Crystals of space group P-43m: computed band gap and mean nearest-neighbour distance

The table below covers 10 crystals of space group P-43m. Its columns give the band gap and mean nearest-neighbour distance. None of these values was measured. They come from HSE06 calculations in VASP 6.6.1.

```
crystal,band gap (eV),mean nearest-neighbour distance (Å)
Ga3BN4,3.9,1.7481
Be4S3O,3.5,1.8760
Sc3GaN4,3.3,2.0393
Ca4H7F,2.2,2.3513
Ga3InP4,2.1,2.3972
Ti4PdPt3Ge4,1.4,2.5590
Cd3PbTe4,1.1,2.8966
Zn3PbTe4,0.6,2.7544
Ga4BiAs3,0.3,2.5100
HgPb3Se4,0.3,2.8084
```

In most cases a larger band gap goes with a smaller mean nearest-neighbour distance. Take Cd3PbTe4 and Ga4BiAs3. The band gap of Cd3PbTe4 is larger, 1.1 eV against 0.3 eV. But its mean nearest-neighbour distance is larger, 2.8966 Å against 2.5100 Å. Cd3PbTe4 has the largest mean nearest-neighbour distance in the table, at 2.8966 Å. Ga3BN4 has the smallest mean nearest-neighbour distance, at 1.7481 Å.